# The longitudinal speed of sound, shear modulus and Poisson's ratio of crystals of space group C2/m

The table below lists the longitudinal speed of sound, shear modulus and Poisson's ratio of 11 crystals of space group C2/m, all calculated with SevenNet-0 in SevenNet.

```
crystal        longitudinal speed of sound (km/s)  shear modulus (GPa)  Poisson's ratio
YSc2Al2N5                                    8.73                104.4           0.2844
Al2Ga2SiO8                                   8.17                 90.3           0.2755
Y2Sc4Al3InN10                                8.09                 99.4           0.2829
Hf2NbGeO8                                    6.15                 88.0           0.3040
Hf6TaNbC8                                    6.11                143.6           0.2703
YInN2                                        5.98                 72.1           0.2922
La2LuAlO6                                    5.56                 54.7           0.3421
HfTa2W4N7                                    5.13                 80.2           0.3755
AgAu3Pd2                                     3.31                 22.2           0.4198
In3Ag5O4                                     2.93                  8.7           0.4112
Cs2CuAuO2                                    2.17                  6.8           0.3135
```

Looking at the Poisson's ratio, the two ends of the range are AgAu3Pd2 at 0.4198 and Hf6TaNbC8 at 0.2703. In most cases a higher shear modulus goes with a lower Poisson's ratio. One exception concerns YSc2Al2N5 and Al2Ga2SiO8. The shear modulus is higher for YSc2Al2N5 (104.4 GPa) than for Al2Ga2SiO8 (90.3 GPa), while the Poisson's ratio of YSc2Al2N5, at 0.2844, is higher than that of Al2Ga2SiO8, at 0.2755. Another case that does not fit is HfTa2W4N7 against Cs2CuAuO2. Although HfTa2W4N7 has the higher shear modulus, at 80.2 GPa rather than 6.8 GPa, its Poisson's ratio of 0.3755 is higher than the 0.3135 calculated for Cs2CuAuO2. For the 3 crystals that contain yttrium, the average Poisson's ratio comes to 0.2865, against 0.3390 for the remaining crystals.